Computed minimum optical phonon frequency and band gap of selected crystals that contain cadmium

We report calculated minimum optical phonon frequency and band gap for 14 crystals that contain cadmium. Calculations used r2SCAN+D4 in the unnamed plane-wave code.

```
crystal	structure	min. optical phonon at Γ (cm⁻¹)	band gap (eV)
CdHg3Te4	P-4m2	15	0.00
CdHgS2	R3m	28	0.53
SrCd2O3	Immm	-127	0.54
SrZnCdAs2	P3m1	63	0.54
Cd4SeS3	P3m1	19	1.21
Cd4SeS3	P-43m	48	1.41
In2CdO4	spinel	85	1.60
CdS	wurtzite	41	1.66
ZnCd2S3	Imm2	51	1.80
Mg3Zn2CdSe6	P31m	50	2.17
MgZnCd2S4	Pm	42	2.25
Mg3Zn2CdSe3S3	P31m	65	2.41
Ca2CdO3	P-3m1	112	3.05
RbCdF3	cubic perovskite	70	3.96
```

- The data show a general trend of minimum optical phonon frequency rising with band gap.
- Compared with SrZnCdAs2, CdS has a larger band gap (1.66 eV against 0.54 eV), while its minimum optical phonon frequency is lower (41 cm⁻¹ against 63 cm⁻¹).
- A second exception is MgZnCd2S4 against In2CdO4: the band gap of MgZnCd2S4 is larger (2.25 eV against 1.60 eV), yet its minimum optical phonon frequency is lower (42 cm⁻¹ against 85 cm⁻¹).
- For CdHgS2 and SrCd2O3, band gap agrees closely (0.53 eV against 0.54 eV), but minimum optical phonon frequency does not (28 cm⁻¹ against -127 cm⁻¹).

In the table, imaginary phonon frequencies are given as negative values. Their presence shows that the structure is not stable in this configuration.